I run PBEsol calculations in VASP 6.6.1 for 10 films with (010) faces that contain aluminium, and the table shows the resulting mean nearest-neighbour distance, band gap, work function and surface energy.

| crystal | crystal structure | film | mean nearest-neighbour distance (Å) | band gap (eV) | work function (eV) | surface energy (J/m²) |
|---|---|---|---|---|---|---|
| MgAl4(010) | P-1 | 14.1 Å | 2.78 | 0.0 | 4.0 | 0.99 |
| Al3CoNiPt(010) | Amm2 | 8.2 Å | 2.46 | 0.0 | 4.9 | 1.65 |
| Zn2Al3(010) | Immm | 14.2 Å | 2.75 | 0.0 | 4.1 | 1.02 |
| Al2B2SbAs3(010) | Cm | 5.6 Å | 2.20 | 0.0 | 5.1 | 0.80 |
| AlIn3Pt2(010) | Cmmm | 18.8 Å | 2.63 | 0.0 | 4.6 | 1.26 |
| Ti2AlCo2Ir(010) | Amm2 | 5.6 Å | 2.43 | 0.0 | 4.5 | 2.37 |
| Al3Ni2Cu(010) | Cmmm | 12.3 Å | 2.46 | 0.0 | 4.7 | 1.72 |
| Y2AlSi2Sn(010) | C2/m | 6.2 Å | 2.74 | 0.0 | 3.8 | 1.07 |
| YAl2GaN4(010) | C2/m | 4.6 Å | 2.01 | 0.0 | 4.3 | 2.47 |
| Al7Co(010) | C2/m | 7.1 Å | 2.60 | 0.0 | 4.2 | 1.30 |

Crystals with a larger mean nearest-neighbour distance mostly have a smaller work function, though not without exception. Al3CoNiPt(010) and YAl2GaN4(010) go against this: Al3CoNiPt(010) has the larger mean nearest-neighbour distance (2.46 Å against 2.01 Å), yet its work function is larger, 4.9 eV against 4.3 eV. MgAl4(010) has the largest mean nearest-neighbour distance in the table, 2.78 Å, and YAl2GaN4(010) the smallest, 2.01 Å.